## Formation energy and lattice parameter a of crystals of space group I-43d

In this example we look at 11 crystals of space group I-43d. For each of them the table gives the formation energy and lattice parameter a, all calculated with PET-MAD-S 1.6 using UPET.

```
crystal    formation energy (eV/atom)   a (Å)
La3Pt3Bi4                     -1.0354  10.189
La3Pt3Sb4                     -1.2319  10.022
La3Pt3As4                     -1.2482   9.605
Sn3As4                         0.1164   9.210
Si3Sb4                         0.3573   9.190
Si3As4                         0.1424   8.420
Si3P4                          0.0163   8.059
Zr3N4                         -1.6144   7.620
Sn3N4                          0.2099   7.488
Ge3N4                         -0.1293   6.801
Si3N4                         -1.2117   6.445
```

Knowing the formation energy of a crystal in this table does not tell us much about its lattice parameter a, since the two show no clear relation here.